### Table of defect formation energy and outward shift of the neighbours for point defects in crystals that contain aluminium

None of the values in this table are measured. The defect formation energy and outward shift of the neighbours of these 13 point defects in crystals that contain aluminium come from MACE-MPA-0 calculations carried out in MACE.

```
crystal     crystal structure                                                               defect  defect formation energy (eV)  mean outward shift of neighbours (Å)
Al7GaN8                  Pmm2                           Al vacancy (site 2 of 5), cell of 31 atoms                         8.320                                   0.5
Al2GaInO6                  Cm                  O vacancy (next to 2 Al and 1 Ga), cell of 29 atoms                         5.120                                   0.0
Al2CoAg                P4/mmm                                         Al vacancy, cell of 31 atoms                         1.627                                   0.1
Mg2Al3GaO8               C2/m                           Al vacancy (4-fold site), cell of 27 atoms                        12.007                                   0.2
Sc3AlN4                I4/mmm                                  Sc-on-Al antisite, cell of 32 atoms                        -2.072                                   0.1
NbAl6W                   C2/m            Al vacancy (next to 8 Al, 2 Nb and 2 W), cell of 23 atoms                         1.784                                   0.0
Al4Cu3                   C2/m          Al-on-Cu antisite (next to 7 Al and 5 Cu), cell of 35 atoms                         0.358                                   0.0
AlBPN                    P3m1  N vacancy, −1% biaxial strain in the (0001) plane, cell of 35 atoms                         3.514                                  -0.2
AlGa2InO6                  R3                            O vacancy (site 1 of 2), cell of 39 atoms                         4.659                                  -0.1
AlGa3As2P2                R3m                                  Ga-on-Al antisite, cell of 32 atoms                         0.243                                   0.0
Al8Mo3                   C2/m                           Al vacancy (site 1 of 4), cell of 32 atoms                         1.881                                   0.0
Al3As2P                  Imm2                                         As vacancy, cell of 29 atoms                         3.437                                  -0.3
GaAlP2                    R3m                  P vacancy (next to 3 Al and 1 Ga), cell of 27 atoms                         3.128                                  -0.3
```

Of all the crystals listed, the Al vacancy in Mg2Al3GaO8 has the highest defect formation energy (12.007 eV) and the Sc-on-Al antisite in Sc3AlN4 the lowest (-2.072 eV). In this table there is no clear relation between defect formation energy and outward shift of the neighbours. Each defect is taken as neutral, and any atom added or removed is exchanged with the pure element.